Below are 8 films that contain phosphorus with their surface energy, density of states near the Fermi level and band gap. All values were calculated with PBEsol using the unnamed code.

\begin{tabular}{lrrrrr}
\hline
crystal & crystal structure & film & surface energy (J/m²) & DOS within 0.2 eV of the Fermi level (states/eV per atom) & band gap (eV) \\
\hline
La5As4P(010) & Immm & 9.1 Å & 0.659 & 0.1 & 0.00 \\
CaCo2P2(100) & I4/mmm & 5.7 Å & 1.611 & 0.5 & 0.00 \\
WP2(010) & C2/m & 7.9 Å & 2.085 & 0.5 & 0.00 \\
Hf2AsP(11-20) & P6\_3/mmc & 7.4 Å & 1.891 & 0.5 & 0.00 \\
Ta2Mo2AsP3(010) & Cm & 8.3 Å & 2.649 & 0.6 & 0.00 \\
Mn2CoNiP2(010) & P2\_1/m & 6.8 Å & 2.345 & 0.7 & 0.00 \\
MnFeP2(010) & Pmn2\_1 & 5.2 Å & 2.867 & 0.9 & 0.00 \\
MnCo2WP2(100) & Pmn2\_1 & 5.3 Å & 2.637 & 1.0 & 0.00 \\
\hline
\end{tabular}

On the whole, the surface energy rises with the density of states near the Fermi level. Compare Mn2CoNiP2(010) with Ta2Mo2AsP3(010): the density of states near the Fermi level is 0.7 states/eV per atom against 0.6 states/eV per atom, so higher for Mn2CoNiP2(010), while the surface energy of Mn2CoNiP2(010) is lower, 2.345 J/m² against 2.649 J/m². The 3 crystals that contain manganese have a mean surface energy of 2.616 J/m², against 1.779 J/m² for the others. Of all the entries, MnFeP2(010) has the highest surface energy, at 2.867 J/m². The lowest surface energy, 0.659 J/m², is found for La5As4P(010).